### The density of states near the Fermi level and defect formation energy of point defects in crystals that contain aluminium, calculated

For 18 point defects in crystals that contain aluminium, the table shows density of states near the Fermi level and defect formation energy. These are results of PBEsol calculations run in VASP 6.6.1.

| crystal | crystal structure | defect | DOS within 0.4 eV of the Fermi level (states/eV per atom) | defect formation energy (eV) |
|---|---|---|---|---|
| Ti2AlCu | Pmmm | Cu-on-Al antisite, cell of 32 atoms | 0.98 | 0.82 |
| Y2AlGaNi8 | Cmmm | Al-on-Y antisite, cell of 36 atoms | 0.68 | 1.73 |
| Nb2AlCu | Pmmm | Nb-on-Al antisite, cell of 32 atoms | 0.66 | 1.13 |
| TiTaAl6 | P-6m2 | Ta-on-Al antisite (site 1 of 2), cell of 24 atoms | 0.57 | 0.12 |
| Al2Ni | CdI2 type | Al vacancy, cell of 26 atoms | 0.46 | 1.25 |
| Al10Ni3Rh2 | P4/mmm | Ni-on-Rh antisite, cell of 30 atoms | 0.44 | 0.89 |
| TiNb2AlC2 | P3m1 | Al vacancy (next to 6 Al, 3 Nb and 3 Ti), cell of 47 atoms | 0.44 | 3.45 |
| AlPt5P | P4/mmm | Pt-on-Al antisite, cell of 28 atoms | 0.42 | 3.69 |
| BaAl9Fe2 | P6/mmm | Fe vacancy, cell of 23 atoms | 0.41 | 1.57 |
| Ta3Al5 | P4/mmm | Al vacancy (next to 8 Al and 4 Ta), cell of 31 atoms | 0.41 | 1.19 |
| Al8Cd2NiPt | P2/m | Cd vacancy (site 2 of 2), cell of 23 atoms | 0.37 | 0.38 |
| TaNbAl6 | C2/m | Al vacancy (next to 8 Al, 2 Nb and 2 Ta), cell of 23 atoms | 0.36 | 2.38 |
| ScAl3 | Cu3Au type | Al vacancy, cell of 31 atoms | 0.35 | 0.97 |
| Al4CuRu | P4/mmm | C interstitial, cell of 25 atoms | 0.34 | 1.00 |
| Al2Cu | Pmmm | Cu-on-Al antisite (next to 8 Al and 4 Cu), cell of 36 atoms | 0.33 | -0.02 |
| TiTa4Al18W | Cmmm | Ta vacancy (site 2 of 2), cell of 47 atoms | 0.24 | 1.66 |
| AlGaAsN | P3m1 | Ga-on-N antisite, cell of 36 atoms | 0.20 | 1.90 |
| AlBSb2 | R3m | Al-on-B antisite, cell of 28 atoms | 0.09 | -1.65 |

The Cu-on-Al antisite in Ti2AlCu has the highest density of states near the Fermi level in the table, at 0.98 states/eV per atom, and the Al-on-B antisite in AlBSb2 the lowest, at 0.09 states/eV per atom. No clear pattern links the defect formation energy to the density of states near the Fermi level among these crystals. Taking the 4 crystals that contain copper, the density of states near the Fermi level averages 0.58 states/eV per atom, against 0.39 states/eV per atom for the remainder. Each defect is neutral, and its energy assumes that atoms come from or go to the pure elements.